Table of calculated band gap and mean nearest-neighbour distance: crystals of space group P31m

The following table gives the band gap and mean nearest-neighbour distance of 9 crystals of space group P31m, as calculated in VASP 6.6.1 with LDA. No calculation was needed for the mean atomic mass, since it follows from the formula.

```
crystal        band gap (eV)  mean nearest-neighbour distance (Å)  mean atomic mass (u)
Ta3Pb3SeS5              0.00                                2.563                116.98
Cd2Hg3PbSe3S3           0.26                                2.563                113.91
MgSn2I3Br3              1.42                                2.805                 98.02
MgZn3Pb2Se6             0.47                                2.511                 92.39
MgZn3Hg2Se6             0.49                                2.465                 91.29
SiGe6Sn5                0.00                                2.528                 88.12
Al3In3SbAs2P3           0.46                                2.483                 65.83
Ga6AsP2N3               0.00                                2.056                 49.77
Sc3Al3In5BN12           1.06                                1.912                 40.37
```

Of the crystals in the table, 3 contain magnesium. Their mean band gap is 0.79 eV, while the remaining crystals average 0.30 eV. Knowing the mean atomic mass of a crystal in this table says little about its band gap.